We calculated effective hole mass and band gap for 6 crystals that contain germanium with LDA, using SIESTA 5.4.2. The table gives the results. Structural relaxation preceded these calculations and was done with PBEsol. The mean atomic mass is derived from the formula rather than computed.

| crystal | structure | mean atomic mass (u) | hole mass (mₑ) | band gap (eV) |
|---|---|---|---|---|
| Ge4SnTe5 | Cm | 104.72 | 0.1 | 0.337 |
| Hf3Ge3N8 | P-6 | 61.82 | 1.2 | 1.521 |
| Si3GeO8 | C2/m | 23.74 | 1.3 | 3.680 |
| Si2GeSnO8 | P2/m | 31.29 | 1.3 | 2.215 |
| Ti2GeSnO8 | Cmm2 | 34.59 | 1.6 | 1.397 |
| HfGeSn2O8 | P2/m | 51.38 | 1.7 | 1.260 |

The band gap ranges from 0.337 eV for Ge4SnTe5 to 3.680 eV for Si3GeO8. In most cases, the mean atomic mass decreases as the band gap increases. An exception: the band gap of Hf3Ge3N8 is larger than that of Ti2GeSnO8 (1.521 eV against 1.397 eV), whereas its mean atomic mass is higher (61.82 u against 34.59 u).